### Calculated shear modulus, bulk modulus, elastic constant C13 and elastic constant C33 for crystals that contain boron

Below are the shear modulus, bulk modulus, elastic constant C13 and elastic constant C33 of 19 crystals that contain boron. All values were calculated with PET-OMat-S using UPET.

| crystal | structure | shear modulus (GPa) | bulk modulus (GPa) | C13 (GPa) | C33 (GPa) |
|---|---|---|---|---|---|
| TaB2 | P6/mmm | 200.4 | 292.37 | 197 | 406.7 |
| DyLuIr6B4 | P6/mmm | 117.4 | 251.01 | 207 | 314.8 |
| TiB2 | P6/mmm | 247.1 | 247.88 | 99 | 442.1 |
| AlGa2BN4 | R3m | 72.6 | 201.26 | 88 | 493.3 |
| Mg2WB6 | P6/mmm | 142.8 | 192.93 | 65 | 310.0 |
| VBO3 | R-3c | 79.0 | 186.85 | 125 | 224.2 |
| ZrHf2B2C | P3m1 | 94.0 | 181.18 | 135 | 249.3 |
| Al2In3BN6 | P31m | 79.1 | 159.60 | 83 | 380.0 |
| ScBO3 | R-3c | 77.9 | 157.64 | 98 | 193.9 |
| Li3Ti2Ir3B | R3m | 56.6 | 140.89 | 78 | 199.1 |
| B5SbAs3P | R3m | 109.7 | 124.16 | 40 | 303.7 |
| CaPtB2O6 | R-3 | 47.8 | 120.19 | 84 | 124.0 |
| In4B4AsP3N4 | P3m1 | 70.2 | 118.47 | 48 | 317.4 |
| Ti2SnB | P6_3/mmc | 76.8 | 115.48 | 54 | 231.7 |
| Mg3BN3 | P4/mmm | 54.8 | 110.65 | 57 | 226.8 |
| InB2AsP2 | P3m1 | 51.2 | 94.61 | 84 | 210.9 |
| TaGe2B | P3m1 | 35.1 | 93.78 | 36 | 212.0 |
| In2BP3 | I-4m2 | 38.1 | 79.05 | 60 | 141.1 |
| Al2GaTlBAs5 | R3m | 31.1 | 62.82 | 38 | 136.3 |

In most cases, the crystals whose elastic constant C13 is higher also have a higher bulk modulus. InB2AsP2 and B5SbAs3P go against this tendency. The elastic constant C13 of InB2AsP2 is higher (84 GPa against 40 GPa), but its bulk modulus is lower (94.61 GPa against 124.16 GPa). Another such case involves ScBO3 and Mg2WB6. Although the elastic constant C13 of ScBO3 (98 GPa) is higher than that of Mg2WB6 (65 GPa), the bulk modulus of ScBO3 is lower, at 157.64 GPa compared with 192.93 GPa. The highest elastic constant C13 in the table belongs to DyLuIr6B4 (207 GPa), the lowest to TaGe2B (36 GPa).